Table of density, band gap and volume per atom for crystals of space group P4_2/mnm

For 12 crystals of space group P4_2/mnm, we calculated the density, band gap and volume per atom with HSE06, using VASP. The results are collected in the table below.

```json
[
  {"crystal": "BeO", "density (g/cm³)": 2.9, "band gap (eV)": 9.200, "volume per atom (Å³)": 7.09},
  {"crystal": "LiO", "density (g/cm³)": 2.0, "band gap (eV)": 5.493, "volume per atom (Å³)": 9.71},
  {"crystal": "Ta2ZnO6", "density (g/cm³)": 8.4, "band gap (eV)": 4.434, "volume per atom (Å³)": 11.52},
  {"crystal": "MgC2", "density (g/cm³)": 2.1, "band gap (eV)": 3.793, "volume per atom (Å³)": 12.70},
  {"crystal": "BeS", "density (g/cm³)": 2.3, "band gap (eV)": 4.275, "volume per atom (Å³)": 14.95},
  {"crystal": "NaO", "density (g/cm³)": 2.1, "band gap (eV)": 4.012, "volume per atom (Å³)": 15.23},
  {"crystal": "CaC2", "density (g/cm³)": 2.0, "band gap (eV)": 3.253, "volume per atom (Å³)": 17.32},
  {"crystal": "ZnS", "density (g/cm³)": 3.9, "band gap (eV)": 3.438, "volume per atom (Å³)": 20.94},
  {"crystal": "MgS", "density (g/cm³)": 2.0, "band gap (eV)": 4.512, "volume per atom (Å³)": 23.62},
  {"crystal": "CdS", "density (g/cm³)": 4.5, "band gap (eV)": 2.290, "volume per atom (Å³)": 26.85},
  {"crystal": "MgSe", "density (g/cm³)": 3.1, "band gap (eV)": 3.626, "volume per atom (Å³)": 27.39},
  {"crystal": "MgTe", "density (g/cm³)": 3.6, "band gap (eV)": 3.262, "volume per atom (Å³)": 35.17}
]
```

At the top of the range in volume per atom sits MgTe with 35.17 Å³, and at the bottom BeO with 7.09 Å³. In most cases, the crystal with the larger band gap has the smaller volume per atom.

Against the tendency, the volume per atom of MgS is larger than that of MgC2 (23.62 Å³ against 12.70 Å³), even though MgS has the larger band gap (4.512 eV against 3.793 eV). The mean volume per atom is 10.89 Å³ among the 4 crystals that contain oxygen and 22.37 Å³ among all others. For MgS 23.62 Å³, MgSe 27.39 Å³, MgTe 35.17 Å³, where one element moves down a group, the volume per atom rises at every step. Although the band gap of CaC2 (3.253 eV) is close to that of MgTe (3.262 eV), their volume per atom differs clearly, 17.32 Å³ for CaC2 and 35.17 Å³ for MgTe.